We calculated the surface energy and mean nearest-neighbour distance of 7 films with (110) faces with PET-OMat-S, using UPET. The values are collected below.

| crystal | crystal structure | film | surface energy (J/m²) | mean nearest-neighbour distance (Å) |
|---|---|---|---|---|
| Ta3Mo3N4(110) | P4mm | 6.5 Å | 1.8 | 2.10 |
| Fe(110) | bcc | 7.9 Å | 2.6 | 2.45 |
| MnSb4(110) | C2/m | 7.9 Å | 0.6 | 2.69 |
| BP(110) | zinc blende | 20.8 Å | 1.9 | 1.95 |
| ZnNiCuPt(110) | Pmm2 | 6.5 Å | 1.4 | 2.57 |
| TiWSi4(110) | F222 | 6.1 Å | 2.4 | 2.45 |
| PdBi2(110) | C2/m | 8.2 Å | 0.6 | 2.79 |

The mean nearest-neighbour distance and the surface energy tend to move in opposite directions: where the mean nearest-neighbour distance is larger, the surface energy is usually lower. The tendency does not hold for Fe(110) and BP(110). With a mean nearest-neighbour distance of 2.45 Å against 1.95 Å, Fe(110) still has a surface energy of 2.6 J/m², which is higher than the 1.9 J/m² of BP(110).